## Calculated effective electron mass and birefringence across crystals that contain barium

The table below lists the effective electron mass and birefringence of 6 crystals that contain barium, all calculated with r2SCAN in the unnamed plane-wave code.

| crystal | electron mass (mₑ) | birefringence, extraordinary less ordinary index |
|---|---|---|
| BaSrCa2Nb2O9 (P-3m1) | 0.827 | -0.1734 |
| Ba2TaBiO6 (R-3) | 0.513 | -0.0217 |
| Ba2SrCaNb2O9 (P-3m1) | 0.922 | -0.0887 |
| BaSrTi2O6 (Fm-3m) | 0.619 | 0.0000 |
| BaNa2SiS4 (I-42m) | 0.484 | 0.0568 |
| BaSrZrTiO6 (F-43m) | 0.653 | 0.0000 |

A higher birefringence mostly comes with a smaller effective electron mass in this table, though not in every case. Exceptions exist. For BaSrZrTiO6, the birefringence is 0.0000 and the effective electron mass 0.653 mₑ, for Ba2TaBiO6 they are -0.0217 and 0.513 mₑ, so the birefringence of BaSrZrTiO6 is higher while its effective electron mass is larger.